**Results for films with (110) faces: band gap, electron affinity and ionisation energy**

Calculated band gap, electron affinity and ionisation energy are given for 10 films with (110) faces. The calculations used PBE and were run in CP2K. All calculations used geometries relaxed beforehand with PBEsol.

| crystal | crystal structure | film | band gap (eV) | electron affinity (eV) | ionisation energy (eV) |
|---|---|---|---|---|---|
| ScAlN2(110) | P4/mmm | 10.7 Å | 1.31 | 2.4 | 3.7 |
| ZrO2(110) | I4_1/amd | 5.7 Å | 3.98 | 2.8 | 6.8 |
| InP(110) | zinc blende | 4.2 Å | 1.80 | 3.7 | 5.5 |
| InAs(110) | – | 11 Å, As at the surface | 0.67 | 4.2 | 4.8 |
| ZrSiO4(110) | F-43m | 5.8 Å | 1.09 | 4.2 | 5.3 |
| GaN(110) | zinc blende | 8.0 Å | 1.55 | 4.2 | 5.8 |
| In3As2P(110) | – | 13 Å, P at the surface | 0.59 | 4.4 | 5.0 |
| In2Si2O7(110) | C2/m | 10.4 Å | 2.36 | 4.9 | 7.3 |
| Zn2GeO4(110) | I-42d | 12.6 Å | 2.06 | 5.4 | 7.5 |
| SiGeO4(110) | I4_1md | 4.3 Å | 3.19 | 5.5 | 8.6 |

Crystals with a higher ionisation energy tend to have a larger band gap as well, though not in every case. In3As2P(110) and ScAlN2(110) do not follow this tendency. In3As2P(110) has the higher ionisation energy (5.0 eV against 3.7 eV), but its band gap (0.59 eV) is smaller than that of ScAlN2(110) (1.31 eV). Another case: with ionisation energy values of 7.5 eV for Zn2GeO4(110) and 6.8 eV for ZrO2(110), Zn2GeO4(110) has the higher ionisation energy, while its band gap of 2.06 eV is smaller than the value of 3.98 eV found for ZrO2(110). The 5 crystals that contain oxygen have a mean band gap of 2.54 eV. For the others the mean is 1.18 eV. Of the crystals listed, ZrO2(110) has the largest band gap, at 3.98 eV, and In3As2P(110) the smallest, at 0.59 eV.